Calculations with the unnamed plane-wave code at the PBEsol level have now been completed for 13 point defects in crystals that contain gallium, and the table gives their distance to the site's neighbours and maximum gap near the Fermi level.

```
crystal     crystal structure                                         defect  mean distance to neighbours (Å)  max. gap near the Fermi level (eV)
ScGa2InO6                  R3                     Al-doped, cell of 40 atoms                           1.9770                                 2.8
AlGa2N3                  Imm2                                       5.56% Sn                           2.0716                                 2.1
GaAlN2                     Cm                                       16.7% Sn                           2.1165                                 2.1
GaInS2                      –                                11.1% Ge, sheet                           2.5147                                 1.2
AlGaIn2P4                  Cm  25% Si, −2% biaxial strain in the (001) plane                           2.3203                                 1.0
Ga4AsP3                  Amm2                     Ge-doped, cell of 32 atoms                           2.4139                                 0.9
Ga4GeO8                  C2/m                     Hg-doped, cell of 26 atoms                           2.2151                                 0.9
Ga2S3                      Cc                     Ge-doped, cell of 30 atoms                           2.3937                                 0.8
Al2GaIn3N6                 Cm                      S-doped, cell of 48 atoms                           2.3665                                 0.6
Ga5As4P                  Imm2                     Ge-doped, cell of 30 atoms                           2.4115                                 0.5
GaCd2AgTe4              I-42m                     In-doped, cell of 32 atoms                           2.7908                                 0.4
GaCuTe2                 I-42d                                         25% Ag                           2.6995                                 0.3
GaCuSe2                 I-42d                     Ir-doped, cell of 32 atoms                           2.3819                                 0.2
```

With some exceptions, the crystals whose maximum gap near the Fermi level is larger show a smaller distance to the site's neighbours. For GaInS2 with 11.1% Ge and S-doped Al2GaIn3N6, things go the other way: GaInS2 with 11.1% Ge leads in maximum gap near the Fermi level with 1.2 eV against 0.6 eV, but its distance to the site's neighbours is larger, at 2.5147 Å compared with 2.3665 Å.

Another exception concerns Ge-doped Ga4AsP3 and Ir-doped GaCuSe2. With 0.9 eV against 0.2 eV, Ge-doped Ga4AsP3 has the larger maximum gap near the Fermi level of the two, but its distance to the site's neighbours (2.4139 Å) is larger than that of Ir-doped GaCuSe2 (2.3819 Å). For distance to the site's neighbours, the range runs from 1.9770 Å for Al-doped ScGa2InO6 up to 2.7908 Å for In-doped GaCd2AgTe4.